Computed shear modulus, basal-plane lattice thermal conductivity at 300 K and elastic constant C11 for crystals of space group P3m1 that contain antimony

For 18 crystals of space group P3m1 that contain antimony, the shear modulus, basal-plane lattice thermal conductivity at 300 K and elastic constant C11 given below were calculated at the PBEsol level using VASP.

| crystal | shear modulus (GPa) | basal-plane lattice thermal conductivity at 300 K (W/(m K)) | C11 (GPa) |
|---|---|---|---|
| B3SbAsP | 114.27 | 197 | 292 |
| InBSbP | 47.43 | 38 | 145 |
| Al2GaSb3 | 29.53 | 34 | 98 |
| GaB2Sb3 | 44.81 | 34 | 136 |
| AlIn2SbP2 | 26.83 | 31 | 98 |
| Al3SbAsP | 36.33 | 30 | 122 |
| Al3Sb2As | 31.10 | 30 | 104 |
| Al2SbP | 34.00 | 29 | 115 |
| Al6SbAs3P2 | 37.48 | 29 | 127 |
| Al4Sb3As | 29.43 | 25 | 99 |
| Al3Ga3Sb5As | 30.09 | 22 | 99 |
| Ga3InSb2As2 | 30.57 | 15 | 99 |
| Al2InSb3 | 25.81 | 15 | 89 |
| Al3Ga2InSb6 | 26.54 | 14 | 89 |
| Al2GaInSb4 | 25.43 | 13 | 86 |
| AlGa2InSb4 | 24.93 | 13 | 83 |
| Al3GaIn2Sb6 | 24.84 | 12 | 85 |
| In6SbAs3P2 | 25.13 | 11 | 90 |

A higher elastic constant C11 is, for the most part, accompanied by a higher shear modulus. The tendency does not hold for In6SbAs3P2 and Al2InSb3. Although In6SbAs3P2 has a higher elastic constant C11 (90 GPa, against 89 GPa for Al2InSb3), its shear modulus of 25.13 GPa is lower than the 25.81 GPa of Al2InSb3. Of the crystals listed, 3 contain boron. Their mean shear modulus is 68.84 GPa, while that of the others is 29.20 GPa.